The values in the following table are density and effective hole mass for 7 crystals of space group I4/mmm, all computed with PBEsol in Quantum ESPRESSO.

```
crystal     density (g/cm³)  hole mass (mₑ)
Cs2AgAuCl6              4.6            0.32
Li2CN2                  1.5            1.11
Ca2PbO4                 5.6            1.30
Li3PO4                  3.2            1.40
Sc2SeO2                 4.6            0.47
Sr3Hf2O7                7.0            1.36
Sr3Ga2O6                5.6            1.08
```

There is no clear link between effective hole mass and density in this set. Sr3Hf2O7 has the highest density here, at 7.0 g/cm³, and Li2CN2 the lowest, at 1.5 g/cm³.